We calculate the formation energy and maximum atomic spin moment of 8 crystals of space group P3m1. We use PBE and run the calculations in VASP 6.6.1. The table below shows the results. The column of mean atomic mass needs no calculation. The formula determines it.

```
crystal      formation energy (eV/atom)  mean atomic mass (u)  max. spin moment of an atom (μB)
Lu2MnFe3                         -0.106                  95.4                              2.08
HfTa2CrN4                        -0.762                  81.1                              1.79
Co3Ni2Pd                          0.066                  66.8                              1.82
Mn5AlNi3Mo3                      -0.092                  63.8                              0.82
Zr2NbMo3N6                       -0.777                  53.9                              0.50
ZnCd2CuO4                        -0.896                  52.2                              0.37
Ti2Mo2CN3                        -0.738                  42.7                              0.46
Ti3Cr3Al2C4                      -0.456                  33.5                              1.45
```

ZnCd2CuO4 shows the smallest maximum atomic spin moment, 0.37 μB. Lu2MnFe3 shows the largest, 2.08 μB. As a rule, a larger maximum atomic spin moment comes with a higher mean atomic mass. The rule is a tendency, not a law. An exception is Ti3Cr3Al2C4 against Zr2NbMo3N6. Its maximum atomic spin moment is larger (1.45 μB against 0.50 μB), yet its mean atomic mass is lower (33.5 u against 53.9 u). Group the crystals. Those that contain molybdenum (3 of them) average 0.59 μB in maximum atomic spin moment. The remaining ones average 1.50 μB. Calculations like these leave open whether each crystal can actually be made. A few may exist only on paper.